## Calculated band gap and minimum optical phonon frequency of crystals that contain sulfur

Below are 7 crystals that contain sulfur, each with its band gap and minimum optical phonon frequency as calculated with vdW-DF-cx in VASP 6.6.1.

| crystal | band gap (eV) | min. optical phonon at Γ (cm⁻¹) |
|---|---|---|
| CdPbS2 (P4/mmm) | 0.00 | 37.05 |
| Zn2TeS (R3m) | 0.27 | 45.20 |
| MoTeS (R3m) | 0.43 | 161.53 |
| MgS (wurtzite) | 3.43 | 84.48 |
| ZrS2 (CdI2 type) | 0.68 | 159.11 |
| CdSnS2 (P4/mmm) | 0.00 | 52.89 |
| SiS2 (CdI2 type) | 1.33 | 231.73 |

SiS2 has the highest minimum optical phonon frequency in the table, at 231.73 cm⁻¹, and CdPbS2 the lowest, at 37.05 cm⁻¹. Where the band gap is larger, the minimum optical phonon frequency is mostly higher too. MgS departs from this tendency: its band gap is larger than that of MoTeS (3.43 eV against 0.43 eV), yet its minimum optical phonon frequency is lower (84.48 cm⁻¹ against 161.53 cm⁻¹).